The table lists 6 single layers. For each one it gives the ionisation energy and electron affinity. All values were calculated with PW91 in Quantum ESPRESSO 7.5. Structure relaxation was a separate step. It used another method, r2SCAN.

\begin{tabular}{lrr}
\hline
crystal & ionisation energy (eV) & electron affinity (eV) \\
\hline
PbBi2Te4 & 5.453 & 4.451 \\
PbS & 4.514 & 2.776 \\
SnS & 4.813 & 3.232 \\
HfTiSe2S2 & 5.643 & 5.446 \\
ScTeCl & 6.991 & 4.954 \\
GeS & 5.150 & 3.401 \\
\hline
\end{tabular}

Compare the ionisation energy and electron affinity columns. Mostly, where the ionisation energy is higher, the electron affinity is larger too. Not all crystals follow it. ScTeCl has a higher ionisation energy than HfTiSe2S2, 6.991 eV versus 5.643 eV. Its electron affinity, however, is smaller: 4.954 eV versus 5.446 eV. The electron affinity is largest for HfTiSe2S2 (5.446 eV) and smallest for PbS (2.776 eV).